This table collects calculated Drude plasma energy and basal-plane product of resistivity and mean free path for 15 crystals that contain ruthenium, obtained with r2SCAN as implemented in the unnamed plane-wave code.

```
crystal,structure,Drude plasma energy (eV),basal-plane product of resistivity and mean free path (×10⁻¹⁶ Ω m²)
BaRu2P2,I4/mmm,3.354,19.9
Ti3AlRu2,P4/mmm,2.927,16.8
Al3NiIrRu,P4mm,4.662,12.8
Ti2CuRu,P4mm,3.990,11.2
TiTaNbRu3,P4mm,4.516,10.9
Al3Ni2Ru,P-3m1,5.149,10.8
AlRu2Si,P4/mmm,6.668,9.1
TaRuN,P4/nmm,5.003,8.2
NiRu2,P-62m,4.804,8.1
PtRu2,P-62m,5.657,7.1
TaRu3Si2,P4/mmm,5.735,6.8
AlRu2Mo3,P4/mmm,6.072,5.8
Al2CuRu3,P4/mmm,6.119,5.3
NiRu5,P-6m2,7.180,5.0
IrRu,P-3m1,8.097,4.9
```

Of all entries, IrRu has the highest Drude plasma energy (8.097 eV) and Ti3AlRu2 the lowest (2.927 eV). Crystals with a higher Drude plasma energy mostly have a smaller basal-plane product of resistivity and mean free path.

Compared with PtRu2, AlRu2Si has the higher Drude plasma energy (6.668 eV against 5.657 eV), but its basal-plane product of resistivity and mean free path, 9.1 ×10⁻¹⁶ Ω m², is larger than the 7.1 ×10⁻¹⁶ Ω m² of PtRu2. The 3 crystals that contain titanium have a mean Drude plasma energy of 3.811 eV, while the others average 5.708 eV.